Lattice parameter a and band gap of crystals of space group P-6m2 that contain phosphorus

The table contains 8 crystals of space group P-6m2 that contain phosphorus together with their lattice parameter a and band gap, which were calculated with optB86b-vdW in VASP. The mean atomic mass followed from the formula and was therefore not one of the calculated results.

```
crystal  mean atomic mass (u)  a (Å)  band gap (eV)
TiWPC                   68.67  3.177            0.0
Ga2PN                   46.11  3.679            0.0
InBPN                   42.65  3.426            0.5
GaBPN                   31.38  3.208            0.9
BP                      20.89  3.212            0.7
AlBPN                   20.69  3.170            0.8
Li6AsP                  18.44  4.290            0.6
B2PN                    16.65  2.922            0.5
```

Across the table, the lattice parameter a did not follow the mean atomic mass in any clear way. Averaged over the 5 crystals that contain boron, the lattice parameter a was 3.188 Å. For the other crystals it was 3.715 Å. Of all the crystals in the table, Li6AsP had the largest lattice parameter a (4.290 Å), and B2PN had the smallest lattice parameter a (2.922 Å). Going down the group in the series AlBPN 3.170 Å, GaBPN 3.208 Å, InBPN 3.426 Å, the lattice parameter a rose each time.